Calculated net spin moments per atom for crystals of space group Im-3m

We calculated the net spin moments per atom of 8 crystals of space group Im-3m with r2SCAN in VASP, and the table collects the results. The structures used here had first been relaxed with PBEsol. Unlike the other columns, the mean atomic mass comes directly from the formula, not from the calculations.

| crystal | mean atomic mass (u) | net moment per atom (μB) |
|---|---|---|
| Ti3Ru5 | 81.12 | 0.29 |
| Fe7W | 71.84 | 1.88 |
| ZnNi12Ge3 | 61.72 | 0.16 |
| Zn3Ni12Ge | 60.82 | 0.29 |
| Fe7Co | 56.23 | 2.47 |
| Ti3Co5 | 54.78 | 0.61 |
| Al4Co3Ni | 42.93 | 0.21 |
| Al4CoNi3 | 42.87 | 0.18 |

- The net spin moment per atom ranges from 0.16 μB for ZnNi12Ge3 to 2.47 μB for Fe7Co.
- In this table, the mean atomic mass and the net spin moment per atom show no clear relation.
- Averaged over the 4 crystals that contain nickel, the net spin moment per atom is 0.21 μB. For the remaining crystals the mean is 1.31 μB.